Listed here are the defect formation energy and outward shift of the neighbours of 11 point defects in crystals that contain cadmium, each value calculated with MACE-MPA-0 in MACE.

```
crystal     crystal structure                                                                 defect  defect formation energy (eV)  mean outward shift of neighbours (Å)
MgZn2CdO4                P3m1                    O vacancy (next to 3 Mg and 1 Zn), cell of 31 atoms                          5.66                                -0.067
Cd                        hcp                                           Cd vacancy, cell of 35 atoms                          0.29                                -0.102
Cd3Ni3Au2                Pmmm             Cd vacancy (next to 4 Au, 4 Cd and 4 Ni), cell of 31 atoms                          0.57                                -0.066
Li2CdSiO4                C2/m  Li vacancy, −2.4% biaxial strain in the (001) plane, cell of 23 atoms                          3.22                                 0.039
CdCu2GeSe4              I-42m                                           Ge vacancy, cell of 31 atoms                          2.26                                -0.165
Cd3SeS2                  Imm2                                     S-on-Se antisite, cell of 30 atoms                         -0.01                                -0.087
MgCdSe2                 I-42d                                    Mg-on-Cd antisite, cell of 32 atoms                         -1.25                                -0.084
ZrCd2O4                spinel                                            O vacancy, cell of 27 atoms                          4.48                                -0.185
Zn2Cd5Se6S                R3m                      Cd-on-Zn antisite (site 2 of 2), cell of 42 atoms                          0.04                                 0.156
CdCuSb           half-Heusler                                    Cu-on-Cd antisite, cell of 24 atoms                          0.51                                -0.103
Zn2CdTe3                   Cm                      Zn-on-Cd antisite (site 1 of 2), cell of 36 atoms                         -0.08                                -0.141
```

In these data the outward shift of the neighbours shows no clear dependence on the defect formation energy. For the crystals that contain oxygen, 3 in all, the defect formation energy averages 4.45 eV, while the others average 0.29 eV.